### Results for films with (010) faces: density of states near the Fermi level and work function

So far I have finished 9 films with (010) faces. The table shows their density of states near the Fermi level and work function, all calculated with WC in GPAW. The starting point was a set of structures relaxed earlier with PBE.

```
crystal       crystal structure    film  DOS within 0.2 eV of the Fermi level (states/eV per atom)  work function (eV)
CoReP(010)                 Pnma   7.6 Å                                                        0.9                5.15
FeSb2(010)                 Pnnm  16.3 Å                                                        0.9                4.70
ZrSi(010)                  Cmcm  10.0 Å                                                        0.8                3.27
HfVSi4(010)                Amm2   5.4 Å                                                        0.7                4.60
TiSi(010)                  Cmmm  10.5 Å                                                        0.7                3.69
ZrTe(010)                  Pnma   7.6 Å                                                        0.7                3.89
TiNbO4(010)                Cmmm  10.2 Å                                                        0.6                4.52
AuPdSn8(010)               C222  11.7 Å                                                        0.5                4.13
MoP2(010)                Cmc2_1  22.5 Å                                                        0.2                4.84
```

I see no clear relation between density of states near the Fermi level and work function in this table.